## Crystals of four elements: band gaps

The table below lists band gaps for 15 crystals of four elements, calculated with WC in PySCF. Structures were not relaxed at this level but taken from a PBE relaxation. Note on the mass column: it is determined by the formula and involves no calculation.

```
crystal	mean atomic mass (u)	band gap (eV)
ScTaPb2Se6 (Fm-3m)	111.4	0.00
Ba2TaBiO6 (Fm-3m)	76.1	2.66
AlIn3Sb2P2 (Pmm2)	84.6	0.00
Ba2TaBiO6 (R-3)	76.1	2.55
ZnGeSeS (Pmm2)	62.3	0.00
Ti3Co3Si2Ge (P-6)	49.9	0.00
ZrSnPb2O6 (R3m)	72.0	2.77
AlIn3As2P2 (Amm2)	72.9	0.28
BaSrTi2O6 (Fm-3m)	41.7	1.68
BaAg2SnS4 (I222)	75.0	0.33
NaBiI2F2 (P4mm)	87.3	1.37
WMoBr2N2 (P-6m2)	77.9	0.00
Sr2ScVO6 (I4/m)	36.7	1.34
LiLu2ZnIn2 (P-6m2)	108.6	0.00
MoSnBr2N2 (P-6m2)	67.1	0.00
```

Ba2TaBiO6 (Fm-3m) and BaAg2SnS4 have nearly the same mean atomic mass (76.1 u and 75.0 u) but clearly different band gap (2.66 eV and 0.33 eV). In this set, band gap does not follow mean atomic mass in any clear way.